Calculated bulk modulus, Debye temperature and longitudinal speed of sound of crystals of space group Pnma

For 8 crystals of space group Pnma, the table reports the bulk modulus, Debye temperature and longitudinal speed of sound. All entries come from PET-OMat-S calculations that we run in UPET 0.3.1.

| crystal | bulk modulus (GPa) | elastic Debye temperature (K) | longitudinal speed of sound (km/s) |
|---|---|---|---|
| ZnBiS | 24 | 133.79 | 2.42 |
| ZnSbS | 31 | 175.68 | 3.16 |
| ThNi | 85 | 170.61 | 3.20 |
| CaCuBi | 48 | 204.80 | 3.32 |
| NiReP | 253 | 416.44 | 5.57 |
| LiFeAsO4 | 78 | 446.17 | 5.61 |
| Li2S | 40 | 440.97 | 6.04 |
| SrMgO2 | 99 | 527.99 | 6.49 |

The Debye temperature and the longitudinal speed of sound follow a common trend: where the Debye temperature is higher, the longitudinal speed of sound is usually higher too. ZnSbS and ThNi illustrate a departure: the Debye temperature is 175.68 K for ZnSbS and 170.61 K for ThNi, but the longitudinal speed of sound of ZnSbS (3.16 km/s) is lower than that of ThNi (3.20 km/s).